# Mean nearest-neighbour distance and band gap across crystals that contain caesium

This table gives calculated mean nearest-neighbour distance and band gap for 20 crystals that contain caesium. The calculations used r2SCAN+rVV10 and were run in VASP 6.6.1.

<table>
<tr><th>crystal</th><th>mean nearest-neighbour distance (Å)</th><th>band gap (eV)</th></tr>
<tr><td>CsCaF3 (cubic perovskite)</td><td>2.4345</td><td>8.01</td></tr>
<tr><td>CsCaCl3 (cubic perovskite)</td><td>2.9081</td><td>6.15</td></tr>
<tr><td>CsF (rock salt)</td><td>2.9769</td><td>6.07</td></tr>
<tr><td>CsCl (CsCl type)</td><td>3.5404</td><td>5.81</td></tr>
<tr><td>CsBr (CsCl type)</td><td>3.6959</td><td>5.25</td></tr>
<tr><td>CsCaBr3 (cubic perovskite)</td><td>3.0675</td><td>5.15</td></tr>
<tr><td>CsCdF3 (cubic perovskite)</td><td>2.4165</td><td>4.07</td></tr>
<tr><td>Cs2Al2Sb2O7 (P-3m1)</td><td>1.9918</td><td>3.92</td></tr>
<tr><td>CsKLaAgCl6 (F-43m)</td><td>2.9122</td><td>3.85</td></tr>
<tr><td>Cs2TeCl6 (Fm-3m)</td><td>2.7992</td><td>2.77</td></tr>
<tr><td>Cs2SeCl6 (Fm-3m)</td><td>2.6845</td><td>2.71</td></tr>
<tr><td>CsH (rock salt)</td><td>3.1517</td><td>2.54</td></tr>
<tr><td>Cs2GeCl6 (Fm-3m)</td><td>2.5982</td><td>2.53</td></tr>
<tr><td>CsPbCl3 (R3m)</td><td>3.0459</td><td>2.33</td></tr>
<tr><td>CsGeCl3 (R3m)</td><td>2.6621</td><td>1.96</td></tr>
<tr><td>CsPbI3 (cubic perovskite)</td><td>3.4060</td><td>1.62</td></tr>
<tr><td>Cs2PtC2 (P-3m1)</td><td>2.2188</td><td>1.31</td></tr>
<tr><td>Cs2PtI6 (Fm-3m)</td><td>2.9901</td><td>0.56</td></tr>
<tr><td>CsKAgAuCl6 (F-43m)</td><td>2.7336</td><td>0.00</td></tr>
<tr><td>CsBi2 (cubic Laves)</td><td>3.6332</td><td>0.00</td></tr>
</table>

Going down the group, the band gap falls at each step: CsCaF3 8.01 eV, CsCaCl3 6.15 eV, CsCaBr3 5.15 eV. There is no obvious link between the band gap and the mean nearest-neighbour distance here. Cs2Al2Sb2O7 and CsKLaAgCl6 have nearly the same band gap (3.92 eV and 3.85 eV) but clearly different mean nearest-neighbour distance (1.9918 Å and 2.9122 Å).

Whether every one of these crystals can actually be made is beyond what these calculations show. Some exist only on paper.